Using VASP and HSE06, the band gap, volume per atom and effective hole mass were calculated for 14 crystals that contain phosphorus. The results are tabulated below. The mean atomic mass given in the table is derived from the composition alone.

| crystal | band gap (eV) | volume per atom (Å³) | mean atomic mass (u) | hole mass (mₑ) |
|---|---|---|---|---|
| CsMg4As2P (P4/mmm) | 1.97 | 26.3 | 51.4 | 0.945 |
| AlInP2 (P3m1) | 2.21 | 22.9 | 50.9 | 0.327 |
| MgVPO6 (Cm) | 3.92 | 12.1 | 22.5 | 5.404 |
| Li2AgPSe4 (I-42m) | 2.38 | 23.3 | 58.6 | 0.935 |
| Al3Ga3Sb2As3P (Cm) | 1.54 | 24.3 | 65.8 | 0.193 |
| Cu3P (ReO3 type) | 1.45 | 21.3 | 55.4 | 0.728 |
| SrMg2AsP (P3m1) | 2.00 | 24.0 | 48.4 | 0.313 |
| Al2Ga2Sb3P (Cmm2) | 0.83 | 26.7 | 73.7 | 0.168 |
| In4GeP2Te (I-42m) | 0.58 | 29.0 | 90.2 | 0.110 |
| ZnAlPSe (R3m) | 2.95 | 21.6 | 50.6 | 0.326 |
| Cd2SnPbP4 (I-4) | 0.64 | 26.2 | 84.3 | 0.129 |
| CsZnP (P-6m2) | 1.46 | 28.6 | 76.4 | 0.268 |
| Zn2Ge2Sb3P (C2) | 0.81 | 26.2 | 84.0 | 0.119 |
| Zn2SiSnP4 (I-4) | 2.05 | 20.8 | 50.2 | 0.266 |

Among the crystals listed, MgVPO6 has the largest effective hole mass, at 5.404 mₑ, while In4GeP2Te has the smallest, at 0.110 mₑ. In general, the band gap rises with the effective hole mass, though not in every case. One departure concerns Cu3P and Zn2SiSnP4. The effective hole mass is 0.728 mₑ for Cu3P and 0.266 mₑ for Zn2SiSnP4, while the band gap is 1.45 eV and 2.05 eV respectively, so the band gap of Cu3P is smaller despite the larger effective hole mass.